**Table of effective electron mass, minimum direct gap and formation energy for crystals of space group P-3m1**

Listed here are 9 crystals of space group P-3m1 with their effective electron mass, minimum direct gap and formation energy. The values come from calculations with r2SCAN+D3(BJ), run in VASP.

| crystal | electron mass (mₑ) | minimum direct gap (eV) | formation energy (eV/atom) |
|---|---|---|---|
| ZrSn3Se8 | 0.4 | 0.50 | -0.6749 |
| TiSn3Se4S4 | 0.5 | 0.55 | -0.7108 |
| GaInSe2 | 0.1 | 0.94 | -0.6421 |
| Mg2In2Te2Se3 | 0.3 | 1.86 | -0.9155 |
| MgMn2O8 | 3.1 | 1.88 | -1.5020 |
| Mg2In2Te2S3 | 0.3 | 2.00 | -1.0069 |
| Mg2Ga2Te2S3 | 0.3 | 2.33 | -1.0684 |
| Mg3P2 | 0.3 | 2.65 | -0.7982 |
| Mg2Al2Te2S3 | 0.3 | 3.25 | -1.1948 |

Of the crystals listed, Mg2Al2Te2S3 has the largest minimum direct gap, 3.25 eV, and ZrSn3Se8 the smallest, 0.50 eV. A higher formation energy goes, on the whole, with a smaller minimum direct gap. Compared with MgMn2O8, Mg3P2 has a higher formation energy, -0.7982 eV/atom against -1.5020 eV/atom. Even so, its minimum direct gap of 2.65 eV is larger than that of MgMn2O8, 1.88 eV. A mean minimum direct gap of 2.33 eV holds for the 6 crystals that contain magnesium. For the remaining crystals it is 0.66 eV.